## Computed ionisation energy, electron affinity and minimum direct gap of films with (001) faces that contain silicon

Listed below are 8 films with (001) faces that contain silicon together with their ionisation energy, electron affinity and minimum direct gap. These quantities were computed with PBE, and the calculations were run in GPAW 26.7.0.

| crystal | crystal structure | film | ionisation energy (eV) | electron affinity (eV) | minimum direct gap (eV) |
|---|---|---|---|---|---|
| Mg3Si3S2O7(001) | – | 7 Å, S at the surface | 6.0 | 4.263 | 1.8 |
| SiGeO4(001) | P2/c | 7.0 Å | 7.2 | 4.497 | 2.7 |
| Si2Ge(001) | C2/m | 11.5 Å, H-capped | 4.6 | 3.618 | 1.1 |
| Si5S2O8(001) | – | 9 Å, S at the surface | 7.1 | 4.221 | 2.9 |
| Si(001) | Cmcm | 6.4 Å, H-capped | 4.5 | 3.796 | 0.8 |
| SiO2(001) | P4_32_12 | 7.1 Å | 8.1 | 4.504 | 3.6 |
| Si2Sn3O10(001) | – | 8 Å, Si at the surface | 7.7 | 7.283 | 0.5 |
| Si3Ge(001) | C2/m | 20.0 Å, H-capped | 4.6 | 3.822 | 1.0 |

The electron affinity ranges from 3.618 eV for Si2Ge(001) to 7.283 eV for Si2Sn3O10(001). As a rule, though with some deviations, the crystals whose ionisation energy is higher are also those whose electron affinity is larger.

One deviation concerns Si2Ge(001) and Si(001). The ionisation energy is higher for Si2Ge(001), at 4.6 eV against 4.5 eV, but the electron affinity of Si2Ge(001), 3.618 eV, is smaller than that of Si(001), 3.796 eV. On average, the electron affinity is 4.954 eV for the 5 crystals that contain oxygen and 3.745 eV for the others.